**Crystals that contain nickel: formation energy, net spin moment per atom and density**

This screening covers 15 crystals that contain nickel. For each crystal, the formation energy, net spin moment per atom and density were computed at the PBE level using the unnamed plane-wave code.

```json
[
  {"crystal": "Fe4Ni3", "structure": "R-3m", "formation energy (eV/atom)": 0.0293, "net moment per atom (μB)": 1.7, "density (g/cm³)": 8.272},
  {"crystal": "Co6Ni5Rh", "structure": "P3m1", "formation energy (eV/atom)": 0.0270, "net moment per atom (μB)": 1.2, "density (g/cm³)": 9.205},
  {"crystal": "FeCoNiPt", "structure": "R3m", "formation energy (eV/atom)": 0.0163, "net moment per atom (μB)": 1.3, "density (g/cm³)": 12.079},
  {"crystal": "CoNi5CuPt", "structure": "I2_12_12_1", "formation energy (eV/atom)": -0.0071, "net moment per atom (μB)": 0.6, "density (g/cm³)": 10.843},
  {"crystal": "Fe3NiPt", "structure": "P2/c", "formation energy (eV/atom)": -0.0594, "net moment per atom (μB)": 1.8, "density (g/cm³)": 11.075},
  {"crystal": "FeNi6Pt", "structure": "P4/mmm", "formation energy (eV/atom)": -0.0719, "net moment per atom (μB)": 0.9, "density (g/cm³)": 10.726},
  {"crystal": "Al7Co4Ni3", "structure": "P3m1", "formation energy (eV/atom)": -0.1312, "net moment per atom (μB)": 0.3, "density (g/cm³)": 5.544},
  {"crystal": "CdNi3Ge4S8", "structure": "Pm", "formation energy (eV/atom)": -0.1957, "net moment per atom (μB)": 0.1, "density (g/cm³)": 3.876},
  {"crystal": "MnGaNi2", "structure": "Heusler", "formation energy (eV/atom)": -0.2847, "net moment per atom (μB)": 1.0, "density (g/cm³)": 8.222},
  {"crystal": "V3Co2NiSi3", "structure": "P3m1", "formation energy (eV/atom)": -0.3007, "net moment per atom (μB)": 0.1, "density (g/cm³)": 5.620},
  {"crystal": "Ni3SO6", "structure": "R3", "formation energy (eV/atom)": -0.6272, "net moment per atom (μB)": 0.6, "density (g/cm³)": 5.307},
  {"crystal": "Cs2CoNiCl6", "structure": "P-3m1", "formation energy (eV/atom)": -1.2485, "net moment per atom (μB)": 0.5, "density (g/cm³)": 3.506},
  {"crystal": "MnZnNiO4", "structure": "Imma", "formation energy (eV/atom)": -1.3741, "net moment per atom (μB)": 0.1, "density (g/cm³)": 5.573},
  {"crystal": "NiCuF4", "structure": "Cmmm", "formation energy (eV/atom)": -1.5869, "net moment per atom (μB)": 0.2, "density (g/cm³)": 4.703},
  {"crystal": "TiZnNiO4", "structure": "Imma", "formation energy (eV/atom)": -1.8969, "net moment per atom (μB)": 0.3, "density (g/cm³)": 5.169}
]
```

There is a tendency for formation energy and net spin moment per atom to move in the same direction. Crystals with a higher formation energy mostly show a larger net spin moment per atom. CdNi3Ge4S8 and Cs2CoNiCl6 run against this trend. CdNi3Ge4S8 has the higher formation energy (-0.1957 eV/atom against -1.2485 eV/atom). Yet its net spin moment per atom is smaller, at 0.1 μB against 0.5 μB. The tendency also fails for V3Co2NiSi3 compared with TiZnNiO4. The formation energy is -0.3007 eV/atom for V3Co2NiSi3 and -1.8969 eV/atom for TiZnNiO4, so V3Co2NiSi3 has the higher formation energy. The net spin moment per atom is 0.1 μB for V3Co2NiSi3 and 0.3 μB for TiZnNiO4, so that of V3Co2NiSi3 is smaller. The mean net spin moment per atom is 1.4 μB for the 4 crystals that contain iron. It is 0.5 μB for all other crystals listed.